**Crystals of four elements: volume per atom, formation energy and shear modulus**

Using SevenNet-0 in SevenNet 0.13.0, we calculated the volume per atom, formation energy and shear modulus of 13 crystals of four elements, and the results are listed below.

```
crystal      structure  volume per atom (Å³)  formation energy (eV/atom)  shear modulus (GPa)
MnCoNi5Au         Pmmm                  11.8                       0.058                53.52
NaLi3Ta4O12        R32                  11.3                      -2.712                81.37
LaErAsP            R3m                  25.7                      -1.559                35.06
TaPb2BiO6          R-3                  15.6                      -1.777                37.59
Mg2ZnCd2O5          Cm                  14.1                      -1.754                32.54
Al2GaInO6           Pm                  11.1                      -2.304                40.98
TaWCN             P3m1                  10.9                      -0.293                90.63
MnFe2NiB4           Pm                   8.1                      -0.380                76.86
ScZnInO4           R3m                  13.1                      -2.224                48.39
TiTaW2Mo4         R-3m                  16.2                      -0.250                46.90
Hf2Nb2SiN5        Immm                  10.7                      -1.009                91.24
RbAuC2N2           R-3                  27.6                      -0.171                 2.99
Sr2HfTiO6        Fm-3m                  13.2                      -3.288                94.21
```

A larger volume per atom mostly comes with a lower shear modulus in this table, though not in every case. Exceptions exist. For Sr2HfTiO6, the volume per atom is 13.2 Å³ and the shear modulus 94.21 GPa, for Al2GaInO6 they are 11.1 Å³ and 40.98 GPa, so the volume per atom of Sr2HfTiO6 is larger while its shear modulus is higher. TaWCN also breaks the pattern relative to MnFe2NiB4. With 10.9 Å³, its volume per atom is larger than the 8.1 Å³ of MnFe2NiB4, while its shear modulus is higher, at 90.63 GPa compared with 76.86 GPa. For shear modulus, the extremes are Sr2HfTiO6 (94.21 GPa), with the highest value, and RbAuC2N2 (2.99 GPa), with the lowest value.